## Calculated mean nearest-neighbour distance and formation energy for crystals of space group C2/m that contain tellurium

For this table I ran UPET 0.3.1 with PET-OMat-S on 11 crystals of space group C2/m that contain tellurium and took their mean nearest-neighbour distance and formation energy from the output.

| crystal | mean nearest-neighbour distance (Å) | formation energy (eV/atom) |
|---|---|---|
| Pb7TeSe6 | 3.11 | -0.541 |
| Pb3Te2Se | 3.17 | -0.458 |
| Pb4Te3S | 3.14 | -0.431 |
| Sn7TeSe6 | 3.03 | -0.415 |
| Cd4Te2SeS | 2.87 | -0.361 |
| HgPdPtTe3 | 2.70 | -0.355 |
| Cd5Te4Se | 2.94 | -0.321 |
| AlGaInTe3 | 2.92 | -0.255 |
| Ge7TeSe6 | 2.79 | -0.180 |
| Ge6Te3Se2S | 2.84 | -0.122 |
| Cu3BiTe4 | 2.72 | -0.009 |

There is a loose tendency for crystals with a higher formation energy to have a smaller mean nearest-neighbour distance. Compare Ge6Te3Se2S with HgPdPtTe3. The formation energy of Ge6Te3Se2S is -0.122 eV/atom, that of HgPdPtTe3 -0.355 eV/atom, but the mean nearest-neighbour distance of Ge6Te3Se2S, 2.84 Å, is larger than that of HgPdPtTe3, 2.70 Å. I get the highest formation energy for Cu3BiTe4 (-0.009 eV/atom) and the lowest formation energy for Pb7TeSe6 (-0.541 eV/atom).